**Values of density of states near the Fermi level and work function for films that contain titanium**

This table lists the density of states near the Fermi level and work function of 15 films that contain titanium, calculated with rev-vdW-DF2 in VASP 6.6.1. For the structures, we relied on a prior relaxation with PBEsol.

```
crystal          crystal structure                    film  DOS within 0.2 eV of the Fermi level (states/eV per atom)  work function (eV)
TiN(110)                 rock salt                   7.4 Å                                                      0.535               3.379
Ti4CO(110)                       –  7 Å, Ti at the surface                                                      1.238               3.540
TiNb(100)                     Cmmm                   9.7 Å                                                      1.455               3.745
Ti8Mn4C3O3(110)                  –  7 Å, Mn at the surface                                                      0.816               3.855
TiNbSi2(010)                  Immm                   4.5 Å                                                      0.587               3.964
ZrTiSi2(100)                Pmn2_1                   7.4 Å                                                      0.620               3.973
TiGe2(100)                    Fddd                   5.0 Å                                                      0.748               4.213
TiSi(001)                     Pnma                   7.4 Å                                                      1.055               4.287
TiTaC2(11-20)                 R-3m                   9.3 Å                                                      0.379               4.290
HfTiC2(110)                 P4/mmm                   8.9 Å                                                      0.173               4.338
TiNbSi4(110)                  F222                   8.3 Å                                                      0.481               4.441
TiRh2W(110)                 P4/mmm                   7.9 Å                                                      1.013               4.505
Ti2W3(100)                    C2/m                  19.3 Å                                                      1.124               4.577
TiGaSb(100)                   Fdd2                   3.9 Å                                                      0.657               4.610
TiPdSi2(010)                P2_1/m                   7.0 Å                                                      0.609               4.693
```

The highest density of states near the Fermi level in the table belongs to TiNb(100), at 1.455 states/eV per atom, and the lowest density of states near the Fermi level belongs to HfTiC2(110), at 0.173 states/eV per atom. The work function doesn't follow the density of states near the Fermi level in any obvious pattern across this table.